## Crystals of three elements: densities of states near the Fermi level

For 10 crystals of three elements, we calculate the densities of states near the Fermi level with revPBE, running the calculations in GPAW 26.7.0, and collect the results in the table below. All calculations start from crystal structures that PBE has already relaxed. The formula alone fixes the mean atomic mass, so this column is not a computed result.

```json
[
  {"crystal": "TiCoSi", "structure": "P-62m", "DOS within 0.2 eV of the Fermi level (states/eV per atom)": 0.750, "mean atomic mass (u)": 45},
  {"crystal": "LaRhGe3", "structure": "I4mm", "DOS within 0.2 eV of the Fermi level (states/eV per atom)": 0.347, "mean atomic mass (u)": 92},
  {"crystal": "TiTaC2", "structure": "R3m", "DOS within 0.2 eV of the Fermi level (states/eV per atom)": 0.356, "mean atomic mass (u)": 63},
  {"crystal": "Al6CuPt2", "structure": "I4/mmm", "DOS within 0.2 eV of the Fermi level (states/eV per atom)": 0.366, "mean atomic mass (u)": 68},
  {"crystal": "Co2CS", "structure": "Pmn2_1", "DOS within 0.2 eV of the Fermi level (states/eV per atom)": 0.759, "mean atomic mass (u)": 40},
  {"crystal": "In3B5C", "structure": "Amm2", "DOS within 0.2 eV of the Fermi level (states/eV per atom)": 0.218, "mean atomic mass (u)": 46},
  {"crystal": "LaRu2Si2", "structure": "I4/mmm", "DOS within 0.2 eV of the Fermi level (states/eV per atom)": 0.447, "mean atomic mass (u)": 79},
  {"crystal": "Be4AlCu", "structure": "F-43m", "DOS within 0.2 eV of the Fermi level (states/eV per atom)": 0.138, "mean atomic mass (u)": 21},
  {"crystal": "AuB3P3", "structure": "Pm", "DOS within 0.2 eV of the Fermi level (states/eV per atom)": 0.163, "mean atomic mass (u)": 46},
  {"crystal": "Ti2NbN3", "structure": "I4/mmm", "DOS within 0.2 eV of the Fermi level (states/eV per atom)": 0.444, "mean atomic mass (u)": 38}
]
```

No crystal here has a density of states near the Fermi level above that of Co2CS, 0.759 states/eV per atom, and none falls below that of Be4AlCu, 0.138 states/eV per atom. This set of crystals reveals no clear connection between the density of states near the Fermi level and the mean atomic mass. Similar densities of states near the Fermi level do not guarantee similar mean atomic masses. LaRu2Si2 has 0.447 states/eV per atom and 79 u, while Ti2NbN3 has 0.444 states/eV per atom and 38 u.